# Point defects in crystals that contain selenium: maximum gap near the Fermi level and distance to the site's neighbours

Here we compare 11 point defects in crystals that contain selenium by their maximum gap near the Fermi level and distance to the site's neighbours. All values come from calculations with PBEsol in VASP.

| crystal | crystal structure | defect | max. gap near the Fermi level (eV) | mean distance to neighbours (Å) |
|---|---|---|---|---|
| Na3AsSe3 | P2_13 | P-doped, cell of 28 atoms | 1.846 | 2.30 |
| MgCdSeS | R3m | 14.3% Br | 1.510 | 2.81 |
| PtSe2 | – | Cl-doped, sheet, cell of 36 atoms | 1.136 | 2.54 |
| GaIn3Se4 | – | 16.7% Sn, sheet | 1.035 | 2.74 |
| Zn5SeS4 | R3m | 25% P | 0.880 | 2.35 |
| Zn2CdSe3 | P3m1 | Cu-doped, cell of 24 atoms | 0.688 | 2.41 |
| ZnSe2 | Pa-3 | As-doped, cell of 24 atoms | 0.540 | 2.48 |
| As2Se3 | – | 8.33% I, sheet | 0.510 | 2.79 |
| Cu2ZnSnSe4 | I-42m | 25% Pt | 0.306 | 2.45 |
| Cd2TeSe | R3m | I-doped, cell of 28 atoms | 0.225 | 3.04 |
| ZnCu2GeSe4 | I-4 | Al-doped, cell of 32 atoms | 0.209 | 2.43 |

- The distance to the site's neighbours ranges from 2.30 Å for P-doped Na3AsSe3 to 3.04 Å for I-doped Cd2TeSe.
- The data give no clear link between the distance to the site's neighbours and the maximum gap near the Fermi level.
- If we average over the 5 crystals that contain zinc, we obtain a distance to the site's neighbours of 2.42 Å. The remaining crystals give 2.70 Å.